All 14 crystals that contain titanium in the table were calculated in CP2K with LDA, and the minimum optical phonon frequency, mean nearest-neighbour distance and maximum zone-centre phonon frequency without LO shift given are the resulting values.

```
crystal	min. optical phonon at Γ (cm⁻¹)	mean nearest-neighbour distance (Å)	max. phonon at Γ, no LO shift (cm⁻¹)
TiO2 (C222_1)	36	1.79	1036.8
TiH2 (fluorite)	1184	1.88	1344.1
LaTi2CuO6 (P4/mmm)	-132	2.05	818.4
YTiO3 (cubic perovskite)	-113	2.06	748.6
Ti2BrN2Cl (Pmm2)	81	2.15	676.6
TiNiSi2 (Pmmn)	134	2.34	448.7
TiS2 (CdI2 type)	197	2.38	393.1
TiSiS2 (Pmm2)	121	2.43	334.9
TiSnSe2S2 (C2/m)	-38	2.50	329.1
TiCo2Sn (Heusler)	198	2.57	228.8
TiAl3 (I4/mmm)	203	2.66	358.2
TiSiTe2 (Pmm2)	-26	2.67	275.5
TiGa (P4/nmm)	-42	2.78	239.7
Rb4TiSe4 (P-43m)	28	2.82	340.8
```

Broadly speaking, crystals whose mean nearest-neighbour distance is larger mostly have a lower maximum zone-centre phonon frequency without LO shift. Comparing Rb4TiSe4 and TiCo2Sn shows an exception. The mean nearest-neighbour distance is larger for Rb4TiSe4 (2.82 Å) than for TiCo2Sn (2.57 Å). The maximum zone-centre phonon frequency without LO shift, however, is higher for Rb4TiSe4 (340.8 cm⁻¹) than for TiCo2Sn (228.8 cm⁻¹). The mean nearest-neighbour distance ranges from 1.79 Å for TiO2 up to 2.82 Å for Rb4TiSe4. A negative entry in this phonon table marks an imaginary frequency, and a structure with one is not stable in the form given.